This entry collects calculated values of the ionisation energy, minimum direct gap and electron affinity for 11 films with (11-20) faces. All calculations were carried out in VASP 6.6.1 at the MS2 level. The structural parameters on which these values rest were obtained in an earlier relaxation with PBE.

```
crystal	crystal structure	film	ionisation energy (eV)	minimum direct gap (eV)	electron affinity (eV)
InN(11-20)	wurtzite	7.1 Å	5.403	0.69	4.83
GeTe(11-20)	R3m	12.7 Å	4.886	0.75	4.21
GeSnTeSe(11-20)	R3m	4.2 Å	5.013	1.15	3.95
TiSiC2(11-20)	P3m1	9.7 Å	4.271	1.15	3.14
CaCd2As2(11-20)	P-3m1	4.5 Å	4.755	1.19	3.57
GaInP2(11-20)	R3m	8.1 Å	5.515	1.86	3.92
Cd5Se2S3(11-20)	R3m	6.4 Å	5.956	1.90	4.06
Cd2TeSe(11-20)	P3m1	6.8 Å	5.763	1.91	3.85
NaAuTe(11-20)	P6_3/mmc	9.4 Å	5.361	2.21	3.22
Al5As4P(11-20)	R3m	4.0 Å	5.998	2.43	3.64
Na2BrCl(11-20)	R-3m	10.4 Å	6.258	4.41	1.85
```

- The ionisation energy ranges from 4.271 eV for TiSiC2(11-20) to 6.258 eV for Na2BrCl(11-20).
- In general, a larger minimum direct gap goes together with a higher ionisation energy in this set, although the relation is not strict.
- CaCd2As2(11-20) and InN(11-20) illustrate that the relation is not strict: CaCd2As2(11-20) has the larger minimum direct gap of the two (1.19 eV against 0.69 eV), yet the lower ionisation energy (4.755 eV against 5.403 eV).